### Maximum zone-centre phonon frequency without LO shift and volume per atom of crystals of space group I4/mmm

For 6 crystals of space group I4/mmm, the table gives the maximum zone-centre phonon frequency without LO shift and volume per atom as calculated with optB86b-vdW in VASP.

```
crystal  max. phonon at Γ, no LO shift (cm⁻¹)  volume per atom (Å³)
Ca2SiO4                                 735.0                  10.7
Sc2AlN3                                 711.1                  10.5
NbPt2                                   174.0                  16.2
TaPt2                                   176.5                  16.2
TaAl3                                   353.0                  15.8
ReGe2                                   253.9                  15.3
```

On the whole, the volume per atom is smaller where the maximum zone-centre phonon frequency without LO shift is higher. Compare Ca2SiO4 with Sc2AlN3. The maximum zone-centre phonon frequency without LO shift of Ca2SiO4 is higher (735.0 cm⁻¹ against 711.1 cm⁻¹), while its volume per atom is larger (10.7 Å³ against 10.5 Å³).